### Crystals that contain barium: elastic constant C12 and elastic constant C11

The table lists elastic constant C12 and elastic constant C11 for 7 crystals that contain barium. All values were calculated with r2SCAN+D3(BJ)-ATM in the unnamed plane-wave code.

```
crystal	structure	C12 (GPa)	C11 (GPa)
KBa4Bi3O	I4/mcm	11.53	51.29
KBa4Sb3O	I4/mcm	12.36	56.06
KBa4P3O	I4/mcm	15.43	66.39
Ba2AlSbO6	P4/mmm	105.06	305.06
Ba2NbAlO6	P4/mmm	111.16	328.06
Ba2TaAlO6	P4/mmm	111.84	346.63
Ba2ZrHfO6	P4/mmm	115.86	307.24
```

The highest elastic constant C12 is found for Ba2ZrHfO6 (115.86 GPa), the lowest for KBa4Bi3O (11.53 GPa). A tendency is seen: as the elastic constant C11 rises, the elastic constant C12 mostly rises with it. The trend is not followed by Ba2NbAlO6 and Ba2ZrHfO6. The elastic constant C11 of Ba2NbAlO6 is higher (328.06 GPa, against 307.24 GPa for Ba2ZrHfO6), while the elastic constant C12 of Ba2NbAlO6, at 111.16 GPa, is lower than the 115.86 GPa of Ba2ZrHfO6. The 3 crystals that contain potassium have a mean elastic constant C12 of 13.11 GPa, the others a mean of 110.98 GPa.